Calculated mean nearest-neighbour distance and density of crystals of space group P4/nmm

The table lists the mean nearest-neighbour distance and density of 13 crystals of space group P4/nmm, calculated with r2SCAN in GPAW. The mean atomic mass followed directly from the chemical formula.

| crystal | mean atomic mass (u) | mean nearest-neighbour distance (Å) | density (g/cm³) |
|---|---|---|---|
| Nb2CN | 53.0 | 2.2019 | 8.016 |
| Cu2Si | 51.7 | 2.3791 | 6.712 |
| LiBe2Ge2 | 34.0 | 2.3946 | 3.900 |
| LiBeAs | 30.3 | 2.4390 | 3.453 |
| SrAlP | 48.5 | 2.5147 | 2.954 |
| TiSi | 38.0 | 2.6952 | 4.186 |
| RuW | 142.5 | 2.7010 | 15.894 |
| LiZnSb | 64.7 | 2.7793 | 5.129 |
| TiTa | 114.4 | 2.8237 | 10.732 |
| BaClF | 63.9 | 2.8534 | 4.496 |
| BaBrF | 78.7 | 2.9279 | 5.078 |
| BaIF | 94.4 | 3.0081 | 5.291 |
| CsRbSe | 99.1 | 3.5496 | 3.522 |

As a tendency, crystals with a higher mean atomic mass also showed a larger mean nearest-neighbour distance. RuW and BaBrF went against this. RuW had the higher mean atomic mass, 142.5 u against 78.7 u, but its mean nearest-neighbour distance, 2.7010 Å, was smaller than the 2.9279 Å of BaBrF. The mean nearest-neighbour distance ranged from 2.2019 Å for Nb2CN to 3.5496 Å for CsRbSe.